Crystals of space group I4/mmm that contain oxygen: band gap, effective electron mass and volume per atom

The table below lists the band gap, effective electron mass and volume per atom of 12 crystals of space group I4/mmm that contain oxygen, which we calculate with r2SCAN in VASP 6.6.1.

```
crystal       band gap (eV)  electron mass (mₑ)  volume per atom (Å³)
Na2La2Si3O10            3.4                 1.2                  10.7
SrTa2Bi2O9              2.7                 0.5                  13.5
SrLi2Ta2O7              2.7                 0.4                  11.8
Zr2Pb3O7                2.5                 0.4                  15.2
KNaLa2Sn4O12            2.4                 0.2                  13.3
Ta2PbBi2O9              2.2                 0.5                  13.6
Hf3Ti2O10               1.8                 2.1                  10.1
NaCuO                   1.7                 0.6                  14.9
KCuO                    1.6                 0.6                  19.6
Gd2TeO2                 1.4                 2.9                  19.8
Ba3In2O6                1.3                 0.4                  17.4
CsCuO                   1.3                 0.4                  24.6
```

Crystals with a larger band gap tend to have a smaller volume per atom, though the relation is not strict. SrTa2Bi2O9 and Hf3Ti2O10 go against this tendency: SrTa2Bi2O9 has the larger band gap (2.7 eV against 1.8 eV), yet its volume per atom is larger (13.5 Å³ against 10.1 Å³). Another exception appears with Zr2Pb3O7 and Ta2PbBi2O9. The band gap of Zr2Pb3O7 is larger, 2.5 eV compared with 2.2 eV for Ta2PbBi2O9, but its volume per atom (15.2 Å³) is larger than that of Ta2PbBi2O9 (13.6 Å³). Averaged over the 3 crystals that contain copper, the band gap is 1.5 eV, compared with 2.3 eV for the rest.